# Calculated change in volume per atom and distance to the site's neighbours of point defects in crystals that contain gallium

Table entries give the change in volume per atom and distance to the site's neighbours for 17 point defects in crystals that contain gallium. These values come from PET-OMat-S calculations carried out in UPET.

```
crystal     crystal structure                      defect  change in volume (%)  mean distance to neighbours (Å)
SrAl2Ga2                 C2/m                      25% La                  -1.1                             3.46
GaCuSe2                 I-42d  Cl-doped, cell of 40 atoms                   1.3                             2.81
GaBAs2                  P-4m2  Te-doped, cell of 32 atoms                   5.8                             2.79
ZnAl2Ga2Pt                R3m                      25% Cd                   3.2                             2.71
GaInAsP            I2_12_12_1  Se-doped, cell of 32 atoms                   0.6                             2.67
Ga2Ag2TeS3                 C2  Sn-doped, cell of 32 atoms                   2.1                             2.63
GaSb              zinc blende   S-doped, cell of 32 atoms                  -1.1                             2.57
Ga3B4P7                 I-4m2                      25% Sn                  13.0                             2.55
LaGa2PtIr                Cmme  Cu-doped, cell of 30 atoms                  -0.8                             2.49
GaAlP2                     Cm                      25% Zn                   0.4                             2.38
Al2Ga3InP6               Pmm2  Zn-doped, cell of 24 atoms                   0.0                             2.38
Zn2GaAgSe4              I-42m   P-doped, cell of 32 atoms                  -0.8                             2.35
Al3GaB2N6                P31m                      25% Hg                   9.5                             2.22
GaN                  wurtzite  Mo-doped, cell of 36 atoms                   1.2                             2.03
GaAlN2                   P3m1  Zn-doped, cell of 36 atoms                   0.5                             2.03
GaInO3                   C2/m                    12.5% Zn                   0.6                             1.98
AlGaO3                     Cm                     8.33% N                   1.1                             1.92
```

There is no discernible relation between the distance to the site's neighbours and the change in volume per atom in these data. With distances to the site's neighbours of 2.57 Å and 2.55 Å, S-doped GaSb and Ga3B4P7 with 25% Sn are close in distance to the site's neighbours. In change in volume per atom they are far apart, at -1.1 % and 13.0 %.